Table of densities of states near the Fermi level for crystals of space group F-43m

The densities of states near the Fermi level in the following table are calculated values. They were obtained with PBE in FLEUR for 10 crystals of space group F-43m. Note the two steps: the structures were relaxed with r2SCAN, and the properties were calculated afterwards with a different method. The mean atomic mass follows from the formula of each crystal, so it is not a calculated result.

| crystal | mean atomic mass (u) | DOS within 0.2 eV of the Fermi level (states/eV per atom) |
|---|---|---|
| KSrNbWO6 | 49.95 | 0.237 |
| SrNbTlWO6 | 66.47 | 0.249 |
| Mg2AlTl | 69.99 | 0.420 |
| Mg2GaTl | 80.68 | 0.390 |
| Li2AuSb | 83.15 | 0.083 |
| Mg2InTl | 91.95 | 0.400 |
| InAuPdSn | 134.23 | 0.518 |
| InAuPdSb | 134.99 | 0.790 |
| InAuPdBi | 156.80 | 0.848 |
| AuHg2Bi | 201.78 | 0.529 |

The density of states near the Fermi level ranges from 0.083 states/eV per atom for Li2AuSb to 0.848 states/eV per atom for InAuPdBi. As a tendency, a crystal with a higher mean atomic mass also has a higher density of states near the Fermi level. Li2AuSb and SrNbTlWO6 go against this tendency. The mean atomic mass is 83.15 u for Li2AuSb and 66.47 u for SrNbTlWO6, so it is higher for Li2AuSb, but the density of states near the Fermi level of Li2AuSb is lower: 0.083 states/eV per atom compared with 0.249 states/eV per atom. If you split the table into the 3 crystals that contain palladium and the rest, the mean density of states near the Fermi level is 0.719 states/eV per atom for the first group and 0.330 states/eV per atom for the second. The series Mg2AlTl 0.420 states/eV per atom, Mg2GaTl 0.390 states/eV per atom, Mg2InTl 0.400 states/eV per atom replaces one element by the next one down its group, yet the density of states near the Fermi level goes up at some steps and down at others.

The calculations say nothing about whether each of these crystals can be made. Some of them have so far existed only on paper.